# Calculated density of states near the Fermi level and work function for films with (001) faces

The table below lists the density of states near the Fermi level and work function of 15 films with (001) faces, calculated with LDA in CP2K. The starting point for these calculations was a set of structures already relaxed with PBEsol.

| crystal | crystal structure | film | DOS within 0.2 eV of the Fermi level (states/eV per atom) | work function (eV) |
|---|---|---|---|---|
| CuSe2(001) | Pa-3 | 9.1 Å | 0.652 | 5.2 |
| Co3Se4(001) | C2/m | 10.6 Å | 0.929 | 5.0 |
| CoCu2(001) | I4/mmm | 11.0 Å | 0.924 | 5.0 |
| FeB(001) | Pnma | 4.0 Å | 0.380 | 4.9 |
| V3Si4As2(001) | C222 | 6.4 Å | 0.860 | 4.7 |
| Fe4B3(001) | C2/c | 3.7 Å | 0.821 | 4.6 |
| Fe2Co(001) | Fmmm | 11.9 Å | 0.776 | 4.6 |
| CrMoSi2(001) | P2_1 | 4.7 Å | 0.876 | 4.5 |
| FeCo2(001) | I4/mmm | 5.3 Å | 1.280 | 4.4 |
| TiSe(001) | Pnma | 9.3 Å | 1.396 | 4.2 |
| Al3Cu2(001) | Immm | 6.9 Å | 0.290 | 4.0 |
| TiAl(001) | C2/m | 13.0 Å | 0.884 | 3.9 |
| ZrSi(001) | Cmcm | 13.1 Å | 0.351 | 3.9 |
| LaTiGe2(001) | Cmcm | 8.3 Å | 1.080 | 3.5 |
| ZrN(001) | rock salt | 18.2 Å | 0.313 | 2.7 |

In the table, CuSe2(001) has the largest work function and ZrN(001) the smallest, with values of 5.2 eV and 2.7 eV respectively. In this table, the work function and the density of states near the Fermi level show no clear relation to each other. The 3 crystals that contain titanium have a mean work function of 3.9 eV, while the remaining ones average 4.5 eV.